For 13 crystals that contain sulfur, the minimum direct gaps were computed at the HSEsol level with VASP. The table gives the results. Structures used here come from earlier relaxations with PBEsol. The mean atomic mass is not a result of the calculations. It follows directly from the formula.

| crystal | structure | mean atomic mass (u) | minimum direct gap (eV) |
|---|---|---|---|
| HgSnS2 | P-4m2 | 95.9 | 1.1 |
| ZnHgS2 | P3m1 | 82.5 | 1.4 |
| CuAsS2 | P3m1 | 50.6 | 1.5 |
| Ag5PS4 | Cmc2_1 | 69.9 | 1.7 |
| Zr2HfTiS8 | Amm2 | 55.4 | 2.0 |
| BeHgS2 | P-4m2 | 68.4 | 2.1 |
| TiSnPb2S6 | Amm2 | 77.3 | 2.2 |
| MgCd3SeS3 | R3m | 67.1 | 2.4 |
| TaTlCu2S4 | Ama2 | 80.1 | 2.6 |
| Al6SeC3S2 | P31m | 28.4 | 2.7 |
| BeCdSeS | P3m1 | 58.1 | 2.9 |
| ZnBeS2 | P-4m2 | 34.6 | 4.1 |
| Li2S | antifluorite | 15.3 | 5.3 |

Crystals with a larger minimum direct gap mostly have a lower mean atomic mass. Compare TaTlCu2S4 and CuAsS2: the minimum direct gap is 2.6 eV for TaTlCu2S4 and 1.5 eV for CuAsS2, while the mean atomic mass is 80.1 u and 50.6 u. Against the tendency, the mean atomic mass of TaTlCu2S4 is higher. No crystal in the table exceeds the minimum direct gap of Li2S, and none falls below that of HgSnS2. The 3 crystals that contain mercury have a mean minimum direct gap of 1.5 eV, the others one of 2.7 eV.